**Point defects in crystals that contain tungsten: computed change in volume per atom, maximum gap near the Fermi level and distance to the site's neighbours**

Listed are 8 point defects in crystals that contain tungsten with their change in volume per atom, maximum gap near the Fermi level and distance to the site's neighbours, all calculated with PBE as implemented in VASP.

| crystal | crystal structure | defect | change in volume (%) | max. gap near the Fermi level (eV) | mean distance to neighbours (Å) |
|---|---|---|---|---|---|
| TiWBi2O8 | C2 | 12.5% N | 2.992 | 1.169 | 2.002 |
| W3MoO12 | Pmm2 | Nb-doped, cell of 32 atoms | 1.207 | 0.656 | 1.940 |
| WMoO6 | P4mm | Ta-doped, −1.5% biaxial strain in the (001) plane, cell of 32 atoms | 0.915 | 0.480 | 1.925 |
| Ba2MgWO6 | Fm-3m | Ta-doped, cell of 40 atoms | 0.842 | 2.886 | 2.011 |
| Na2WO4 | spinel | Nb-doped, cell of 28 atoms | 0.753 | 4.764 | 1.865 |
| ZnWO4 | P2/c | Ta-doped, cell of 24 atoms | 0.454 | 2.912 | 2.023 |
| WO3 | Cmcm | 25% Ta, +2.4% biaxial strain in the (010) plane | 0.233 | 1.506 | 1.997 |
| SrCaW2O8 | I-4 | Ta-doped, cell of 24 atoms | -0.172 | 3.968 | 1.881 |

Nb-doped Na2WO4 has the largest maximum gap near the Fermi level in the table (4.764 eV), and Ta-doped WMoO6 has the smallest maximum gap near the Fermi level (0.480 eV). As a rule, though not strictly, the maximum gap near the Fermi level falls as the change in volume per atom rises in this table. TiWBi2O8 with 12.5% N and Ta-doped WMoO6 go against this tendency: TiWBi2O8 with 12.5% N has the larger change in volume per atom (2.992 % against 0.915 %), yet its maximum gap near the Fermi level is larger (1.169 eV against 0.480 eV).